## Maximum gap near the Fermi level and substitution energy of lead-doped crystals

For 13 lead-doped crystals, we calculated the maximum gap near the Fermi level and substitution energy with PBE in CP2K, and the results are gathered in the table below.

```
crystal,crystal structure,defect,max. gap near the Fermi level (eV),substitution energy (eV)
VBi2AsO8,I-4,"Pb-doped, cell of 24 atoms",1.802,1.18
SiSnC2,I-42d,"Pb-doped, cell of 32 atoms",1.330,1.27
SiGe,P-3m1,"Pb-doped, cell of 32 atoms",0.378,1.32
GaP,wurtzite,"Pb-doped, cell of 36 atoms",0.567,2.28
AlGaIn2O6,P-6m2,"Pb-doped, cell of 30 atoms",0.681,2.29
Al4AsP3,Amm2,"Pb-doped, cell of 32 atoms",0.901,2.43
Ba2ZrTiO6,Fm-3m,"Pb-doped, cell of 40 atoms",2.332,4.10
Sc4Se3S3,–,"Pb-doped, sheet, cell of 20 atoms",0.714,4.20
LiNbO3,R3c,"Pb-doped, cell of 40 atoms",1.968,4.34
InAlN2,Cm,"Pb-doped, cell of 36 atoms",0.709,5.25
ScAlN2,C2/m,"Pb-doped, cell of 24 atoms",0.797,6.39
GaAlN2,C222,"Pb-doped, −0.5% biaxial strain in the (110) plane, cell of 32 atoms",1.642,6.58
ZnAl2O4,spinel,"Pb-doped, cell of 28 atoms",1.630,7.95
```

Among these crystals, Pb-doped Ba2ZrTiO6 has the largest maximum gap near the Fermi level, at 2.332 eV, and Pb-doped SiGe the smallest maximum gap near the Fermi level, at 0.378 eV. The maximum gap near the Fermi level does not follow the substitution energy in any clear way across this table. The defect energies are for neutral defects, with atoms exchanged with the pure elements.